### Table of gap between filled and empty levels, outward shift of the neighbours and maximum shift of a host atom for point defects in crystals that contain oxygen

Calculations with PBEsol in VASP 6.6.1 were carried out for 12 point defects in crystals that contain oxygen, and the resulting gap between filled and empty levels, outward shift of the neighbours and maximum shift of a host atom are tabulated below.

```
crystal    crystal structure                                                     defect  gap between filled and empty levels (eV)  mean outward shift of neighbours (Å)  max. shift of a host atom (Å)
Li2NbSbO6                R-3                        Nb-on-Sb antisite, cell of 40 atoms                                      2.76                                -0.011                           0.03
ZnAl4CdO8                 Cm                  O vacancy (site 2 of 8), cell of 27 atoms                                      0.74                                 0.256                           0.52
Sc3BiO6                   R3                 Sc vacancy (site 1 of 3), cell of 39 atoms                                      0.00                                 0.216                           0.39
Al3InO6                   R3                 Al vacancy (site 1 of 3), cell of 39 atoms                                      0.00                                 0.202                           0.42
InCuO2                  R-3m                               Cu vacancy, cell of 27 atoms                                      0.00                                 0.010                           0.10
LaTaSi2O8              I-4m2                 Si vacancy (site 1 of 2), cell of 35 atoms                                      1.86                                -0.223                           0.53
NaNbO3                   R-3                               Na vacancy, cell of 39 atoms                                      0.00                                 0.065                           0.16
HfTiO4                    Pc        O vacancy (next to 2 Hf and 2 Ti), cell of 23 atoms                                      0.56                                 0.018                           0.47
ZnGa4CdO8              F-43m        O vacancy (next to 1 Cd and 3 Ga), cell of 27 atoms                                      0.94                                -0.133                           0.60
SiGeO4                    P1                 Si vacancy (site 2 of 2), cell of 23 atoms                                      1.07                                -0.241                           0.43
MnAlInO4                Imma  O vacancy (next to 2 Al, 1 In and 1 Mn), cell of 27 atoms                                      1.09                                -0.028                           0.73
MgGeO3                   R-3                               Ge vacancy, cell of 39 atoms                                      0.00                                 0.234                           0.30
```

Crystals with a larger outward shift of the neighbours tend to have a smaller gap between filled and empty levels. An exception is the O vacancy in ZnAl4CdO8: its outward shift of the neighbours is larger than that of the Cu vacancy in InCuO2 (0.256 Å against 0.010 Å), yet its gap between filled and empty levels is larger (0.74 eV against 0.00 eV).